A look at the electron affinity, minimum direct gap and surface energy of films with (001) faces that contain oxygen

For this comparison I took 9 films with (001) faces that contain oxygen and calculated their electron affinity, minimum direct gap and surface energy with r2SCAN, using GPAW.

```
crystal        crystal structure    film  electron affinity (eV)  minimum direct gap (eV)  surface energy (J/m²)
CsClO4(001)                F-43m  12.1 Å                     1.0                    6.360                    0.1
Al2Si2O7(001)               C2/c  13.2 Å                     1.4                    5.507                    1.6
ZrTiO4(001)                 P2_1   5.1 Å                     1.6                    3.189                    2.4
ZrGeO4(001)               I4_1/a   7.9 Å                     3.3                    4.502                    1.1
MgGeO2(001)                 Pnma  15.1 Å                     3.6                    1.870                    0.5
HfSnO4(001)               P2_1/m  13.6 Å                     4.1                    2.792                    1.4
TiO2(001)               I4_1/amd   4.8 Å                     4.2                    2.518                    1.3
NaReO4(001)               I4_1/a   5.8 Å                     4.3                    4.070                    0.2
In2O3(001)                  C2/m  19.8 Å                     5.4                    1.422                    1.0
```

The highest surface energy in the table belongs to ZrTiO4(001), at 2.4 J/m², and the lowest to CsClO4(001), at 0.1 J/m². Knowing the surface energy of a crystal in this table does not help much in guessing its electron affinity.